The table holds 18 crystals of four elements with their mean nearest-neighbour distance, Young's modulus and Debye temperature, all calculated with SevenNet-0 using SevenNet 0.13.0.

```
crystal       structure  mean nearest-neighbour distance (Å)  Young's modulus (GPa)  elastic Debye temperature (K)
ZrW2MoN4           P2/m                                 2.19                  315.9                         476.43
Zr4HfC2N3        I4/mmm                                 2.31                  310.6                         552.50
Al4SiSnO10         Amm2                                 1.84                  226.2                         699.07
Li2TaSbO6           R-3                                 2.00                  221.2                         561.68
Ba4HfSn3O12       Im-3m                                 2.27                  213.3                         464.28
TaAlPb2O6         Fm-3m                                 2.13                  211.2                         417.74
MgZnSi4O10         Amm2                                 1.75                  196.0                         692.32
MgZnGe2O6            R3                                 1.92                  174.4                         538.04
TaVRu2O8           Cmm2                                 1.97                  167.5                         445.19
Mg3In2SiO8           Cm                                 1.92                  144.0                         503.18
Ti3Co3Si2Ge         P-6                                 2.43                  139.5                         405.39
EuScMn4P4          P2/m                                 2.37                  126.5                         392.10
La3In4BiO12          Pm                                 2.23                  125.2                         345.89
LuY2Bi3O9          P31m                                 2.31                   86.8                         264.31
SrEuNF              R3m                                 2.56                   80.9                         285.29
Co2Ni2RuSi10       I4mm                                 2.34                   48.7                         259.88
ZrHfSnSe6          P3m1                                 2.79                   42.9                         179.46
Li2Ag2SO           Immm                                 2.12                   34.2                         218.53
```

I get the lowest Young's modulus for Li2Ag2SO (34.2 GPa) and the highest Young's modulus for ZrW2MoN4 (315.9 GPa). On the whole the Young's modulus goes up with the Debye temperature, with some exceptions. MgZnSi4O10 and ZrW2MoN4 do not fit the trend: Debye temperature 692.32 K against 476.43 K, yet Young's modulus 196.0 GPa against 315.9 GPa, so the Young's modulus of MgZnSi4O10 is lower. Averaged over the 3 crystals that contain nitrogen, the Young's modulus is 235.8 GPa. For the rest it is 143.8 GPa.